### Calculated maximum gap near the Fermi level and change in volume per atom for point defects in crystals that contain arsenic

For 13 point defects in crystals that contain arsenic, the maximum gap near the Fermi level and change in volume per atom were obtained from PBE calculations carried out in VASP, and the results are compiled below.

| crystal | crystal structure | defect | max. gap near the Fermi level (eV) | change in volume (%) |
|---|---|---|---|---|
| Al3In3SbAs5 | Cm | 11.1% Zn | 0.3 | -0.176 |
| Ga3AlAs4 | Amm2 | Si-doped, cell of 32 atoms | 0.4 | 0.561 |
| AlGa5As2P4 | P3m1 | Pb-doped, cell of 36 atoms | 0.4 | 2.461 |
| Ga3As2P | P3m1 | Zn-doped, cell of 24 atoms | 0.5 | -0.380 |
| Ga2AsP | P-4m2 | 12.5% Si, +1% biaxial strain in the (001) plane | 0.6 | 0.262 |
| Al6GaAs7 | R3m | Pb-doped, cell of 42 atoms | 0.6 | 2.080 |
| Al3SbAs2 | Imm2 | Ge-doped, cell of 30 atoms | 0.6 | 0.885 |
| Al3Ga3AsP5 | Pmm2 | S-doped, cell of 24 atoms | 1.1 | 0.599 |
| Al4As3P | P-43m | Zn-doped, cell of 32 atoms | 1.3 | -0.079 |
| AlAs | zinc blende | Cd-doped, cell of 54 atoms | 1.4 | 0.766 |
| Al2Ga3As2P3 | Cm | Se-doped, cell of 30 atoms | 1.5 | 0.432 |
| Al2AsP | P3m1 | Te-doped, cell of 36 atoms | 1.7 | 1.411 |
| VBi2AsO8 | I-4 | Cd-doped, cell of 24 atoms | 2.3 | -2.393 |

The change in volume per atom and the maximum gap near the Fermi level of the listed crystals do not appear to be correlated in any clear way. Among the crystals listed, Pb-doped AlGa5As2P4 exhibits the largest change in volume per atom, at 2.461 %, while Cd-doped VBi2AsO8 exhibits the smallest, at -2.393 %.